## Films with (100) faces: band gap and mean nearest-neighbour distance

We calculated the band gap and mean nearest-neighbour distance of 12 films with (100) faces with r2SCAN+D3(BJ), using the unnamed code, and list them in the table.

```
crystal          crystal structure    film  band gap (eV)  mean nearest-neighbour distance (Å)
ZrHfO4(100)                   Pmmn   7.2 Å          4.062                               2.0126
Sr2HfSnO6(100)                I4/m   8.5 Å          3.111                               2.1030
SrCaO4(100)                   I422  12.1 Å          2.929                               1.8222
V2O5(100)                     Pmmn   5.3 Å          2.742                               1.6634
SnO2(100)                   rutile   9.7 Å          2.237                               2.0255
Zn4CdTe4Se(100)               Imm2   8.6 Å          2.196                               2.5417
Sc4Se2SO3(100)                  C2   4.4 Å          2.148                               2.1673
La4S3N2(100)                  Pnnm   6.8 Å          1.823                               2.5149
Ag2SnSeS2(100)              Cmc2_1  18.3 Å          0.917                               2.4399
Zn2GeSnAs4(100)                I-4  14.4 Å          0.574                               2.4439
Zr2SiGe(100)                Pmn2_1   9.6 Å          0.000                               2.5946
Li2Mg(100)                    Cmcm   7.3 Å          0.000                               2.8025
```

- On the whole, the band gap is smaller where the mean nearest-neighbour distance is larger, although the rule is not strict.
- One exception is Zn4CdTe4Se(100), which has a larger mean nearest-neighbour distance than Ag2SnSeS2(100) (2.5417 Å against 2.4399 Å) but a larger band gap (2.196 eV against 0.917 eV).
- For ZrHfO4(100) and SnO2(100), the mean nearest-neighbour distances nearly agree at 2.0126 Å and 2.0255 Å, while the band gaps, 4.062 eV and 2.237 eV, are clearly apart.
- At 2.8025 Å, the mean nearest-neighbour distance of Li2Mg(100) is the largest in the table. At the other end stands V2O5(100), whose mean nearest-neighbour distance of 1.6634 Å is the smallest.